**Crystals of four elements compared by effective electron mass, density and mean nearest-neighbour distance**

The table lists effective electron mass, density and mean nearest-neighbour distance for 11 crystals of four elements, calculated with PBE in GPAW. The mean atomic mass is not a calculated result but follows from the formula.

```
crystal             electron mass (mₑ)  density (g/cm³)  mean atomic mass (u)  mean nearest-neighbour distance (Å)
Sr2Si2GeO8 (P4bm)                0.416             4.01                  33.2                                1.795
Sr2HfSi2O8 (P4bm)                0.474             4.63                  41.4                                1.829
Mg4HfSiO8 (C2/m)                 0.418             4.64                  30.8                                1.919
HfZn2PbO6 (R3)                   0.265             8.25                  61.2                                2.038
HfSnPb2O6 (R3m)                  0.360             9.24                  80.8                                2.136
SrSc2HfO6 (P4/mmm)               0.655             5.87                  45.2                                2.140
CaMgNF (I-4m2)                   0.254             2.95                  24.3                                2.263
CaZrSO2 (P4/mmm)                 0.462             3.70                  39.1                                2.330
ZnBeTeSe (P3m1)                  0.200             5.01                  70.2                                2.430
Li4Zn4As3P (P-43m)               0.065             4.37                  45.4                                2.538
BiSb3Te4Se2 (Pm)                 0.129             6.20                 124.3                                2.927
```

A higher mean atomic mass generally goes with a higher density here, though not in every case. An exception: CaZrSO2 has a higher mean atomic mass than Mg4HfSiO8 (39.1 u against 30.8 u), yet its density is lower (3.70 g/cm³ against 4.64 g/cm³). CaZrSO2 has the heavier atoms but is still the less dense of the two, because its atoms take up more room: 17.517 Å³ per atom against 11.043 Å³ for Mg4HfSiO8. Mean density: 6.53 g/cm³ for the 5 crystals that contain hafnium, 4.37 g/cm³ for the remaining ones. Compared with measurement, PBE volumes are usually a little too large and PBE densities a little too low.